## Point defects in crystals that contain indium: calculated change in volume per atom, maximum atomic spin moment and distance to the site's neighbours

For this numerical experiment the change in volume per atom, maximum atomic spin moment and distance to the site's neighbours of 9 point defects in crystals that contain indium were calculated with r2SCAN, using the unnamed code, and the results are collected in the following table.

\begin{tabular}{lrrrrr}
\hline
crystal & crystal structure & defect & change in volume (\%) & max. spin moment of an atom (μB) & mean distance to neighbours (Å) \\
\hline
GaInP2 & Pmn2\_1 & Fe-doped, cell of 32 atoms & -0.160 & 3.47 & 2.357 \\
ScAl2InO6 & R3 & Zn-doped, cell of 40 atoms & 1.955 & 0.12 & 2.059 \\
ScGaIn2O6 & R3 & Cd-doped, cell of 40 atoms & 2.533 & 0.11 & 2.222 \\
AlGaIn2O6 & P-6m2 & Zn-doped, cell of 40 atoms & 1.064 & 0.16 & 1.994 \\
InP & rock salt & 25\% Fe & -3.751 & 3.23 & 2.727 \\
GaInO3 & P6\_3/mmc & Hg-doped, cell of 40 atoms & 0.795 & 0.20 & 2.280 \\
AlGa2In3N6 & P3m1 & Fe-doped, cell of 36 atoms & 0.189 & 3.60 & 2.012 \\
In & I4/mmm & 3.12\% Gd & -0.287 & 7.33 & 3.334 \\
InAgO2 & R-3m & Cd-doped, cell of 28 atoms & 0.333 & 0.07 & 2.294 \\
\hline
\end{tabular}

As a rule, though not without exceptions, the crystals with a larger distance to the site's neighbours are those with a smaller change in volume per atom. Not all crystals follow the trend, as Cd-doped ScGaIn2O6 and Zn-doped AlGaIn2O6 show. The distance to the site's neighbours is larger for Cd-doped ScGaIn2O6 (2.222 Å versus 1.994 Å), but the change in volume per atom of Cd-doped ScGaIn2O6, 2.533 %, is larger than that of Zn-doped AlGaIn2O6, 1.064 %. Another exception is found when Hg-doped GaInO3 is compared with Fe-doped AlGa2In3N6. With 2.280 Å against 2.012 Å, Hg-doped GaInO3 has the larger distance to the site's neighbours of the two, yet its change in volume per atom is larger, namely 0.795 % as opposed to 0.189 % for Fe-doped AlGa2In3N6.